This table holds 11 crystals of two elements. For each one it gives the density of states near the Fermi level and formation energy, as calculated with PBEsol in VASP 6.6.1.

```
crystal           DOS within 0.2 eV of the Fermi level (states/eV per atom)  formation energy (eV/atom)
Ge9Pb (Imm2)                                                           0.07                        0.08
Ge3Pb (C2/m)                                                           0.13                        0.19
ZnAu7 (P2/m)                                                           0.29                       −0.06
GaAu2 (I4/mmm)                                                         0.29                       −0.13
Al3Cd5 (Amm2)                                                          0.37                        0.13
Al2W3 (C2/m)                                                           0.40                        0.01
TaNi3 (P6_3/mmc)                                                       0.51                       −0.37
LiPt (P2_13)                                                           0.60                       −0.31
Ru3Sb (Pmmn)                                                           0.98                        0.16
Ir9Mo (P-6m2)                                                          1.07                        0.00
ZrTi3 (P6_3/mmc)                                                       1.15                        0.03
```

ZrTi3 has the highest density of states near the Fermi level in the table, 1.15 states/eV per atom. Ge9Pb has the lowest, 0.07 states/eV per atom. For these crystals, the density of states near the Fermi level and the formation energy do not seem to be related.